In CP2K, with rev-vdW-DF2, the outward shift of the neighbours and maximum gap near the Fermi level were calculated for 11 point defects in crystals that contain sulfur, and the table reports the results.

| crystal | crystal structure | defect | mean outward shift of neighbours (Å) | max. gap near the Fermi level (eV) |
|---|---|---|---|---|
| Hf5SeS9 | P3m1 | S vacancy (site 8 of 9), cell of 44 atoms | 0.29 | 0.387 |
| PtSnS4 | P2/m | S-on-Pt antisite, −2.25% biaxial strain in the (001) plane, cell of 24 atoms | 0.19 | 0.675 |
| Ge2TeS | R3m | Te-on-Ge antisite (6-fold site), cell of 28 atoms | 0.18 | 0.352 |
| W3Se2S4 | P3m1 | Se-on-S antisite (site 4 of 4), cell of 36 atoms | 0.03 | 0.823 |
| W3MoS8 | Pmm2 | Mo-on-W antisite (site 1 of 3), cell of 24 atoms | 0.00 | 0.880 |
| W2Mo2SeS7 | Pm | W-on-Mo antisite (next to 5 S and 1 Se), cell of 24 atoms | -0.01 | 0.875 |
| HfSnS4 | P3m1 | S vacancy (site 1 of 4), cell of 23 atoms | -0.01 | 0.723 |
| In2SeS | R3m | S-on-Se antisite, cell of 28 atoms | -0.03 | 0.365 |
| WMoS4 | P-6m2 | S vacancy (next to 3 W), cell of 23 atoms | -0.04 | 0.481 |
| WMoSe3S | P3m1 | Mo vacancy, cell of 23 atoms | -0.07 | 0.312 |
| K2Sb4S7 | C2/c | S vacancy (site 1 of 4), cell of 25 atoms | -0.30 | 0.826 |

Across this set, the outward shift of the neighbours does not follow the maximum gap near the Fermi level in any clear way.